Calculations with GLLB-SC in GPAW 26.7.0 gave the band gap, effective electron mass and effective hole mass shown below for 6 crystals that contain germanium. The crystal structures were relaxed beforehand with a different method, r2SCAN+D3(BJ). The mean atomic mass is not a calculated result. It follows from the chemical formula. Some of these crystals exist only on paper, and calculations of this kind do not show which ones can be made.

```
crystal     structure  mean atomic mass (u)  band gap (eV)  electron mass (mₑ)  hole mass (mₑ)
GeSnSe3S         P3m1                 76.72          0.435                 0.4            0.47
GeSeS              Pc                 61.22          2.724                 0.7            0.58
GeSn3Se4S4      P-3m1                 72.74          0.607                 0.6            0.56
SiGeS4         I4_1/a                 38.16          2.224                 0.4            1.01
GeSnSe2S2        C2/m                 68.90          0.654                 0.5            0.50
SiGe3S8         I-42m                 41.87          2.254                 0.3            1.80
```

As a rule, the effective hole mass is smaller for the crystals whose mean atomic mass is higher. Compare GeSn3Se4S4 and GeSnSe2S2. The mean atomic mass is 72.74 u for GeSn3Se4S4 and 68.90 u for GeSnSe2S2, and the effective hole mass is 0.56 mₑ for GeSn3Se4S4 and 0.50 mₑ for GeSnSe2S2. The crystal with the higher mean atomic mass thus has the larger effective hole mass, against the tendency.

For the 3 crystals that contain tin, the mean effective hole mass is 0.51 mₑ, compared with 1.13 mₑ for the others. The effective hole mass ranges from 0.47 mₑ for GeSnSe3S to 1.80 mₑ for SiGe3S8.